Density, volume per atom and density of states near the Fermi level for a set of crystals that contain silicon

The 8 crystals that contain silicon in the table are listed with their density, volume per atom and density of states near the Fermi level. These were obtained from calculations with PBE in CP2K 2026.2. The mean atomic mass comes from the formula alone, not from the calculations.

| crystal | density (g/cm³) | volume per atom (Å³) | mean atomic mass (u) | DOS within 0.2 eV of the Fermi level (states/eV per atom) |
|---|---|---|---|---|
| SiGe2Pb (Pmm2) | 5.7 | 27.516 | 95.14 | 0.09 |
| TaNbSiC (P4/mmm) | 9.2 | 14.134 | 78.49 | 0.51 |
| Ta2Nb2SiC3 (R3m) | 9.9 | 12.771 | 76.48 | 0.54 |
| SiGeSn (Imm2) | 4.6 | 26.471 | 73.14 | 0.08 |
| TaNbV2Si4 (Pmmm) | 7.0 | 14.496 | 61.01 | 0.63 |
| ZrSi (Cmcm) | 5.6 | 17.695 | 59.65 | 0.28 |
| TiMoSi4 (F222) | 5.1 | 13.876 | 42.69 | 0.35 |
| CoSi2 (fluorite) | 5.0 | 12.822 | 38.37 | 0.35 |

A higher density of states near the Fermi level generally goes with a smaller volume per atom. An exception: TaNbV2Si4, with a higher density of states near the Fermi level than CoSi2 (0.63 states/eV per atom against 0.35 states/eV per atom), has a volume per atom of 14.496 Å³, which is larger than the 12.822 Å³ of CoSi2.

In the table, SiGe2Pb has the largest volume per atom, at 27.516 Å³, and Ta2Nb2SiC3 has the smallest volume per atom, at 12.771 Å³. Averaged over the 3 crystals that contain niobium, the volume per atom is 13.800 Å³. Averaged over the others, it is 19.676 Å³.